**Results for crystals of space group P-4m2: lattice parameter a, density of states near the Fermi level and density**

The table covers 7 crystals of space group P-4m2. Their lattice parameter a, density of states near the Fermi level and density were obtained from calculations with revPBE in SIESTA.

| crystal | a (Å) | DOS within 0.2 eV of the Fermi level (states/eV per atom) | density (g/cm³) |
|---|---|---|---|
| GaIn3Pt2 | 4.546 | 0.427 | 9.99 |
| Al2PN | 3.519 | 0.071 | 2.68 |
| Na4Tl3Cd | 5.415 | 0.304 | 5.93 |
| CoNi3PdPt3 | 3.792 | 1.217 | 14.15 |
| Ge3C | 3.693 | 0.109 | 5.21 |
| HfTaO4 | 3.606 | 0.693 | 10.43 |
| GaSbP2 | 4.067 | 0.406 | 3.94 |

Across the table, density and density of states near the Fermi level largely rise together. Compare Na4Tl3Cd and GaSbP2: density 5.93 g/cm³ and 3.94 g/cm³, density of states near the Fermi level 0.304 states/eV per atom and 0.406 states/eV per atom. Despite the higher density, Na4Tl3Cd has the lower density of states near the Fermi level. In the table, Al2PN has the lowest density of states near the Fermi level, 0.071 states/eV per atom, and CoNi3PdPt3 the highest, 1.217 states/eV per atom.

revPBE usually gives volumes slightly larger than measured, and so densities slightly too low.